Calculated with PBE in VASP, the substitution energy and density of states near the Fermi level of 16 point defects in crystals that contain tantalum are listed here.

| crystal | crystal structure | defect | substitution energy (eV) | DOS within 0.4 eV of the Fermi level (states/eV per atom) |
|---|---|---|---|---|
| Ta6CN2 | P-31m | S-doped, cell of 27 atoms | 2.87 | 0.36 |
| Ta2Ag2Te3S3 | Amm2 | Zn-doped, cell of 30 atoms | 0.04 | 0.22 |
| TaNb2P3 | P-6m2 | Hf-doped, cell of 24 atoms | -0.02 | 0.34 |
| TaMoN | P4/nmm | O-doped, cell of 24 atoms | -0.77 | 0.29 |
| TaCo2 | cubic Laves | Ni-doped, cell of 24 atoms | -0.02 | 1.43 |
| Ta3Al5 | P4/mmm | Ge-doped, cell of 32 atoms | 0.72 | 0.47 |
| TaN | WC type | Bi-doped, cell of 36 atoms | 6.75 | 0.10 |
| TiTaAl6 | P4/mmm | W-doped, +1% biaxial strain in the (001) plane, cell of 32 atoms | 0.84 | 0.28 |
| Ta2NbN3 | P-6m2 | S-doped, cell of 24 atoms | 2.42 | 0.11 |
| Ti2TaVSi4 | Pmm2 | Zr-doped, cell of 32 atoms | -0.30 | 0.59 |
| TiTaC2 | R-3m | N-doped, cell of 28 atoms | -1.22 | 0.31 |
| TaSiC2 | P3m1 | Nb-doped, cell of 32 atoms | 0.03 | 0.26 |
| TaC | rock salt | N-doped, cell of 32 atoms | -0.78 | 0.30 |
| Ta2Ga3 | P4/m | Cd-doped, cell of 30 atoms | 0.65 | 0.45 |
| TaSi3C4 | P3m1 | V-doped, cell of 32 atoms | -0.32 | 0.22 |
| Ta7Nb | Im-3m | Sc-doped, cell of 32 atoms | 0.78 | 1.34 |

The density of states near the Fermi level is highest for Ni-doped TaCo2 and lowest for Bi-doped TaN. The table shows no clear tendency connecting substitution energy with density of states near the Fermi level.

The defects are neutral, and their energies are for atoms exchanged with the pure elements.